## Calculated maximum gap near the Fermi level and maximum atomic spin moment for point defects in crystals that contain oxygen

The numbers in this table are calculated, not measured: maximum gap near the Fermi level and maximum atomic spin moment for 9 point defects in crystals that contain oxygen, from LAK runs in VASP. All geometries had been relaxed with r2SCAN before this step.

```
crystal,crystal structure,defect,max. gap near the Fermi level (eV),max. spin moment of an atom (μB)
MnSe2O6,P2_1/c,25% Sb,1.170,2.9
TiSiO4,F-43m,"Nb-doped, cell of 24 atoms",4.453,0.6
HfO2,P4_2/nmc,"Hf vacancy, cell of 23 atoms",2.966,0.7
SrTiO3,I4/mcm,4.17% N,1.781,0.5
SiO2,P3_221,"Cd-doped, cell of 54 atoms",5.049,0.4
LiTaO3,R3c,"Al-doped, cell of 40 atoms",3.227,0.5
GeO2,P4_2/mnm,"B-doped, cell of 24 atoms",2.801,0.2
LaBi2ClO4,P4/mmm,"Cl interstitial, cell of 33 atoms",1.482,0.1
CdSiSnO5,C2/c,"In-doped, cell of 32 atoms",2.235,0.2
```

Of all crystals in the table, Cd-doped SiO2 has the largest maximum gap near the Fermi level (5.049 eV) and MnSe2O6 with 25% Sb the smallest maximum gap near the Fermi level (1.170 eV). Maximum gap near the Fermi level and maximum atomic spin moment look unrelated in this set, at least as far as we can tell from the table.